## Computed density of states near the Fermi level and work function for films that contain silicon

For 14 films that contain silicon, I calculated the density of states near the Fermi level and work function with PW91 as implemented in SIESTA 5.4.2. The results are collected in the following table. The crystal structures had been relaxed with PBEsol before these calculations.

| crystal | crystal structure | film | DOS within 0.2 eV of the Fermi level (states/eV per atom) | work function (eV) |
|---|---|---|---|---|
| NiPtSiGe(100) | Pmn2_1 | 3.5 Å | 0.647 | 4.79 |
| Si3C(100) | Pmn2_1 | 8.4 Å | 0.166 | 4.71 |
| CoPtSi2(100) | Pmn2_1 | 5.1 Å | 0.507 | 4.67 |
| CoPtSiGe(100) | Pmn2_1 | 3.5 Å | 0.624 | 4.67 |
| CoNiSi2(001) | P2_1 | 4.4 Å | 0.530 | 4.63 |
| Pd2SiGe(100) | P2_1 | 4.9 Å | 0.271 | 4.49 |
| WMoSi3Ge(110) | P4mm | 9.1 Å | 0.476 | 4.20 |
| PdPtSiGe(010) | Pmc2_1 | 18.3 Å | 0.336 | 4.15 |
| CoNi2IrSi4(010) | – | 12 Å, Ir at the surface | 0.419 | 4.15 |
| CaZrCo4Si4(010) | C2/m | 3.8 Å | 1.075 | 4.01 |
| CoNi2RuSi4(010) | – | 12 Å, Ru at the surface | 0.367 | 3.99 |
| SrAl2Si2(10-11) | P-3m1 | 9.7 Å | 0.059 | 3.26 |
| ZrWSi(010) | Ima2 | 12.5 Å | 0.777 | 3.06 |
| ScCuSi(10-10) | P-62m | 21.9 Å | 0.241 | 2.83 |

The densities of states near the Fermi level show no clear dependence on the work functions in this table. I find a mean work function of 4.57 eV for the 4 crystals that contain platinum, and 3.93 eV for the rest.